# Calculated minimum direct gap, density, formation energy and volume per atom for a set of crystals of four elements

We report the minimum direct gap, density, formation energy and volume per atom of 12 crystals of four elements. All values were obtained from PBEsol calculations performed with the unnamed plane-wave code.

| crystal | minimum direct gap (eV) | density (g/cm³) | formation energy (eV/atom) | volume per atom (Å³) |
|---|---|---|---|---|
| ZnAu2SiS4 (Pmn2_1) | 1.4 | 6.36 | −0.37 | 20.085 |
| SrSc2TiO6 (P4/mmm) | 0.3 | 4.33 | −2.61 | 12.332 |
| MgBe3SeS3 (R3m) | 2.3 | 2.82 | −1.00 | 16.694 |
| LaYAl2O6 (Imm2) | 4.1 | 5.99 | −3.39 | 10.475 |
| BaPIO2 (Cmcm) | 2.0 | 4.90 | −1.94 | 22.198 |
| Ba2ScAl3O8 (P3) | 3.9 | 4.03 | −3.10 | 15.551 |
| Ba2NbBiO6 (Amm2) | 0.9 | 6.70 | −2.45 | 16.661 |
| LaLuIn2O6 (I-42m) | 2.2 | 7.98 | −2.35 | 13.300 |
| AlGa5As2P4 (Cm) | 1.3 | 4.29 | −0.39 | 20.966 |
| Sc2Pb3O5F2 (I4/mmm) | 2.4 | 7.76 | −2.42 | 14.788 |
| Mg3Zn2CdSe6 (P31m) | 1.5 | 4.35 | −0.92 | 25.129 |
| SrHfAl2O6 (P4/mmm) | 2.8 | 6.96 | −3.00 | 9.930 |

The volume per atom ranges from 9.930 Å³ for SrHfAl2O6 to 25.129 Å³ for Mg3Zn2CdSe6. Crystals with a larger volume per atom tend to have a higher formation energy. One departure from the trend concerns BaPIO2 and ZnAu2SiS4: the volume per atom of BaPIO2 is larger (22.198 Å³ versus 20.085 Å³), yet its formation energy (−1.94 eV/atom) is lower than that of ZnAu2SiS4 (−0.37 eV/atom). Averaged over the 8 crystals that contain oxygen, the volume per atom is 14.404 Å³. The other crystals average 20.718 Å³. With volume per atom values of 16.694 Å³ and 16.661 Å³, MgBe3SeS3 and Ba2NbBiO6 are nearly matched, yet their formation energy is −1.00 eV/atom and −2.45 eV/atom, respectively.

The present calculations do not address whether each of these crystals can be prepared, and certain of them are purely hypothetical.